## Oxygen interstitials: gap between filled and empty levels and defect formation energy

Here you will find calculated values of the gap between filled and empty levels and defect formation energy for 8 oxygen interstitials. The calculations were done with rVV10 in VASP 6.6.1.

```
crystal     crystal structure                                                                     defect  gap between filled and empty levels (eV)  defect formation energy (eV)
AlB5N6                     Cm                                           O interstitial, cell of 37 atoms                                      1.69                          0.25
SnO                    Pmn2_1  O interstitial, +2.4% biaxial strain in the (010) plane, cell of 33 atoms                                      1.23                          1.74
CdPbSeS                   R3m                                           O interstitial, cell of 29 atoms                                      1.02                         -0.71
ScGe2SbTe5               P3m1                                           O interstitial, cell of 37 atoms                                      0.46                         -2.18
GeBiSbTe4                R-3m                                           O interstitial, cell of 43 atoms                                      0.44                         -0.97
GeBi3SbTe7               P3m1                                           O interstitial, cell of 37 atoms                                      0.40                         -0.66
WMoTeSe3                   Cm                                           O interstitial, cell of 25 atoms                                      0.30                          0.07
C                    P6_3/mmc                                           O interstitial, cell of 49 atoms                                      0.06                          1.60
```

Comparing the defect formation energy with the gap between filled and empty levels across the table, no clear pattern appears. Among the crystals, 4 contain tellurium. Their mean gap between filled and empty levels is 0.40 eV, compared with 1.00 eV for the others. The gap between filled and empty levels ranges from 0.06 eV for the O interstitial in C to 1.69 eV for the O interstitial in AlB5N6. The energies listed are for neutral defects. Atoms added or removed are exchanged with the pure elements.